Calculated values: Young's modulus and Fermi velocity of crystals that contain vanadium

For 10 crystals that contain vanadium, the Young's modulus and Fermi velocity given below were calculated with r2SCAN using VASP 6.6.1.

```
crystal  structure  Young's modulus (GPa)  mean Fermi velocity (×10⁵ m/s)
VSi      rock salt                  75.03                           3.967
VRu           Imma                 310.12                           3.779
V3Mo         Fm-3m                  90.16                           4.259
VSe        WC type                 241.11                           3.030
VCr      CsCl type                 105.74                           4.610
VNi2          Immm                 240.72                           3.589
VN        wurtzite                 184.26                           2.473
VMo           Cmmm                 194.50                           5.199
TiVN2       P4/mmm                 459.42                           4.982
VAl           Cmmm                 200.70                           3.980
```

The table shows no clear relation between the Fermi velocity and the Young's modulus. VMo shows the highest Fermi velocity in the table (5.199 ×10⁵ m/s), while VN shows the lowest Fermi velocity (2.473 ×10⁵ m/s).